For 17 crystals of space group R-3m that contain oxygen I computed the maximum zone-centre phonon frequency without LO shift, mean nearest-neighbour distance and minimum optical phonon frequency using PET-OMAD-S as implemented in UPET 0.3.1. The values are collected below.

```
crystal     max. phonon at Γ, no LO shift (cm⁻¹)  mean nearest-neighbour distance (Å)  min. optical phonon at Γ (cm⁻¹)
Mg3ZnSi2O8                                 801.1                               1.7847                            138.6
Ni3O2                                      686.5                               1.7708                            157.2
YCuO2                                      669.5                               1.9187                            139.1
MgHgO2                                     654.8                               2.0054                            121.2
CaHgO2                                     648.6                               2.0553                            120.8
SrHgO2                                     645.7                               2.0929                             92.2
GaAgO2                                     640.2                               2.0181                             80.1
Ba2CuBrO2                                  639.7                               2.3169                             40.6
LaAuO2                                     615.1                               2.0852                             96.4
LiVO2                                      614.7                               2.0052                            273.5
GaIn3Cd2O8                                 598.5                               2.1014                             84.7
InCu3O2                                    598.4                               1.9409                             76.6
InAgO2                                     593.5                               2.0930                             79.8
LiRhO2                                     504.8                               2.0789                            166.4
LiInO2                                     469.9                               2.2041                            122.7
NaTlO2                                     417.2                               2.3451                            129.5
RbTlO2                                     408.8                               2.4545                             71.1
```

I see the mean nearest-neighbour distance and the maximum zone-centre phonon frequency without LO shift moving in opposite directions in most cases: a crystal with a larger mean nearest-neighbour distance usually has a lower maximum zone-centre phonon frequency without LO shift. An exception I find is SrHgO2, whose mean nearest-neighbour distance (2.0929 Å) is larger than that of InCu3O2 (1.9409 Å) while its maximum zone-centre phonon frequency without LO shift (645.7 cm⁻¹) is higher than that of InCu3O2 (598.4 cm⁻¹). RbTlO2 has the largest mean nearest-neighbour distance in the table, 2.4545 Å, and Ni3O2 the smallest, 1.7708 Å.